Calculated formation energies for crystals that contain oxygen

For 17 crystals that contain oxygen, we calculated the formation energies with PBEsol in VASP, and the results are listed in the table. Do not confuse the mean atomic mass with the calculated values. It is taken from the formula.

```
crystal               structure  formation energy (eV/atom)  mean atomic mass (u)
TiSi3O8                   P-3m1                     -2.8825                 21.68
Li2CoNiO4                  C2/m                     -1.4803                 24.44
CaSeO4                    F-43m                     -1.2591                 30.51
NaGaO2                     R-3m                     -1.9192                 31.18
LiGa2AgO4                  P3m1                     -1.4455                 39.78
LaY5Al2O12                   Cm                     -3.5321                 41.47
K2TaNbO6                   I4mm                     -2.7017                 44.80
Hf2Ti4TaNbO16              Imm2                     -3.1554                 44.93
Zn3CdO4                     R3m                     -1.3324                 46.57
NaInO                     P-42m                     -0.7413                 51.27
NdGaO3         cubic perovskite                     -2.6067                 52.39
Zr2HfTaO8                  C222                     -3.2878                 55.82
TiGeTeO2                   I4mm                     -1.6027                 56.02
TaNbO4                  P-42_1m                     -2.6746                 56.31
Ta2CuAgO6                   R32                     -2.0493                 62.93
YCu3Au2O6                  C2/m                     -0.9149                 64.12
Ba3CdO4                   Pm-3m                     -2.1399                 73.55
```

The formation energy runs from -3.5321 eV/atom for LaY5Al2O12 up to -0.7413 eV/atom for NaInO. For this set of crystals, mean atomic mass and formation energy appear to be unrelated. A similar mean atomic mass does not mean a similar formation energy. For Zr2HfTaO8 the values are 55.82 u and -3.2878 eV/atom, for TiGeTeO2 they are 56.02 u and -1.6027 eV/atom.